The table holds calculated Young's modulus, volume per atom and transverse speed of sound for 7 crystals that contain phosphorus. All runs used PET-MAD-S 1.6 in UPET.

| crystal | Young's modulus (GPa) | volume per atom (Å³) | transverse speed of sound (km/s) |
|---|---|---|---|
| B6AsP5 (Cm) | 346 | 11.999 | 6.65 |
| TaVP2 (Pmm2) | 287 | 14.530 | 3.74 |
| Ga3SbAsP (Cm) | 97 | 23.723 | 2.77 |
| GaPO4 (I-4) | 48 | 14.814 | 2.57 |
| ZnPbP2 (P-4m2) | 82 | 24.025 | 2.35 |
| Rb2K2ZnP2 (R3m) | 21 | 36.178 | 1.81 |
| Th4As3P (Im-3m) | 38 | 23.684 | 1.14 |

For volume per atom, the range runs from 11.999 Å³ for B6AsP5 up to 36.178 Å³ for Rb2K2ZnP2. On the whole, a higher transverse speed of sound mostly comes with a smaller volume per atom here. ZnPbP2 and Th4As3P do not fit the tendency. With 2.35 km/s against 1.14 km/s, ZnPbP2 has the higher transverse speed of sound, while its volume per atom of 24.025 Å³ is larger than the 23.684 Å³ of Th4As3P.